## Calculated elastic constant C44 and elastic constant C13 of crystals of space group P4/mmm

The table below lists the elastic constant C44 and elastic constant C13 of 12 crystals of space group P4/mmm, calculated with revPBE in SIESTA 5.4.2.

| crystal | C44 (GPa) | C13 (GPa) |
|---|---|---|
| TiTaC2 | 194.6 | 115.0 |
| TiWC2 | 185.6 | 114.2 |
| TiNbC2 | 183.8 | 108.9 |
| ZrTiC2 | 157.6 | 104.0 |
| ZrHfN2 | 113.3 | 108.2 |
| Al2NiCu | 109.9 | 120.0 |
| Ba2TiPbO6 | 76.0 | 58.2 |
| Al2Ru | 69.5 | 79.2 |
| ReWO6 | 65.5 | 47.2 |
| Al2Ir | 59.2 | 80.1 |
| Al2Rh | 55.5 | 69.2 |
| NbSF2 | 27.4 | 21.3 |

The elastic constant C13 ranges from 21.3 GPa for NbSF2 up to 120.0 GPa for Al2NiCu. There is a clear tendency in the table. Crystals whose elastic constant C44 is higher usually have an elastic constant C13 that is higher.

One pair that goes against it is TiNbC2 (elastic constant C44 183.8 GPa, elastic constant C13 108.9 GPa) and Al2NiCu (elastic constant C44 109.9 GPa, elastic constant C13 120.0 GPa). TiNbC2 has the higher elastic constant C44, yet its elastic constant C13 is lower. Averaged over the 4 crystals that contain carbon, the elastic constant C13 is 110.5 GPa. The remaining crystals average 72.9 GPa.